**Point defects in crystals that contain gallium: distance to the site's neighbours and change in volume per atom**

The distance to the site's neighbours and change in volume per atom shown for these 6 point defects in crystals that contain gallium come from GFN1-xTB calculations run in tblite.

| crystal | crystal structure | defect | mean distance to neighbours (Å) | change in volume (%) |
|---|---|---|---|---|
| Al3GaAs3P | R3m | In-doped, cell of 32 atoms | 2.61 | 0.56 |
| AlGa4As4P | R3m | S-doped, cell of 30 atoms | 2.52 | 1.23 |
| Ga4InAs5 | I-4 | 8.33% Be | 2.30 | -2.75 |
| Al4Ga4SbAs7 | Pm | Zn-doped, cell of 32 atoms | 2.54 | 0.27 |
| Al2Ga2SbP3 | R3m | As-doped, cell of 32 atoms | 2.42 | -1.07 |
| GaAlAs2 | R3m | 12.5% Sn | 2.69 | 0.72 |

The change in volume per atom and the distance to the site's neighbours mostly rise together across the table. S-doped AlGa4As4P runs against this: its change in volume per atom is larger than that of In-doped Al3GaAs3P (1.23 % against 0.56 %), yet its distance to the site's neighbours is smaller (2.52 Å against 2.61 Å). Of the crystals listed, GaAlAs2 with 12.5% Sn has the largest distance to the site's neighbours, at 2.69 Å, and Ga4InAs5 with 8.33% Be the smallest, at 2.30 Å.